Crystals of space group P-6m2: calculated mean nearest-neighbour distance, minimum optical phonon frequency and formation energy

For 8 crystals of space group P-6m2, the mean nearest-neighbour distance, minimum optical phonon frequency and formation energy were calculated with MACE-MPA-0 using MACE 0.3.16, and the results are collected in the table below. Note on the mean atomic mass: it follows from the composition and is not an output of the calculations.

```
crystal     mean nearest-neighbour distance (Å)  mean atomic mass (u)  min. optical phonon at Γ (cm⁻¹)  formation energy (eV/atom)
La4P2Te3                                   3.12                 111.2                          −110.30                     −0.9996
GaIn2TlTe6                                 2.90                 126.9                           −85.52                     −0.0537
HgRu4Pb                                    2.63                 135.3                           −63.21                      0.7364
Ag2SnPbO4                                  2.22                  75.7                           −49.01                     −0.7972
AgSn3                                      3.11                 116.0                            13.71                      0.0694
TaVSi2                                     2.48                  72.0                            68.90                      0.2662
Nb4MoC2N3                                  2.22                  53.4                            80.37                     −0.6759
VRuN2                                      2.08                  45.0                           132.67                     −0.2347
```

VRuN2 tops the table for minimum optical phonon frequency with 132.67 cm⁻¹, while La4P2Te3 comes last with −110.30 cm⁻¹. As a rule, though not in every case, the mean atomic mass is lower where the minimum optical phonon frequency is higher. Compare HgRu4Pb with La4P2Te3: the former has the higher minimum optical phonon frequency, at −63.21 cm⁻¹ against −110.30 cm⁻¹, but its mean atomic mass of 135.3 u is higher than the 111.2 u of La4P2Te3. In the table of phonon frequencies, negative entries stand for imaginary frequencies. Any such entry means that the structure is not stable as given.